Table of density and band gap for crystals of space group Amm2

For 13 crystals of space group Amm2, the density and band gap given here come from revPBE calculations run in SIESTA. Values of mean atomic mass come from the chemical formula rather than from the calculations.

| crystal | density (g/cm³) | band gap (eV) | mean atomic mass (u) |
|---|---|---|---|
| TiVSi4 | 4.19 | 0.0 | 35.19 |
| KNbO3 | 4.34 | 2.2 | 36.00 |
| ZrTiSi4 | 4.39 | 0.0 | 41.91 |
| WMoO6 | 5.27 | 1.4 | 46.97 |
| TaVIn2O8 | 5.40 | 3.0 | 49.13 |
| BaTiO3 | 5.58 | 2.5 | 46.64 |
| Ba2ZrTiO6 | 5.74 | 2.8 | 50.97 |
| Ba2TiSnO6 | 6.10 | 1.5 | 53.72 |
| ZrHfTi6N8 | 6.64 | 0.0 | 41.81 |
| RbLiTa2O6 | 6.88 | 2.6 | 55.03 |
| Zr2HfTiNb2N6 | 8.23 | 0.0 | 56.55 |
| Ni3Pd2RuSi3 | 8.24 | 0.0 | 63.80 |
| Ni5CuBi2 | 10.48 | 0.0 | 96.87 |

The density ranges from 4.19 g/cm³ for TiVSi4 to 10.48 g/cm³ for Ni5CuBi2. Where the density is higher, the mean atomic mass is mostly higher too. Compare ZrHfTi6N8 with TaVIn2O8: the density is 6.64 g/cm³ against 5.40 g/cm³, while the mean atomic mass is 41.81 u against 49.13 u, so the mean atomic mass of ZrHfTi6N8 is lower despite its higher density. More room per atom makes TaVIn2O8 less dense than ZrHfTi6N8 even though its atoms are heavier. The volumes per atom are 15.1 Å³ and 10.5 Å³, and density is the mean atomic mass divided by the volume per atom. Calculations of this kind do not show whether all of these crystals can be made. Some of them exist only on paper.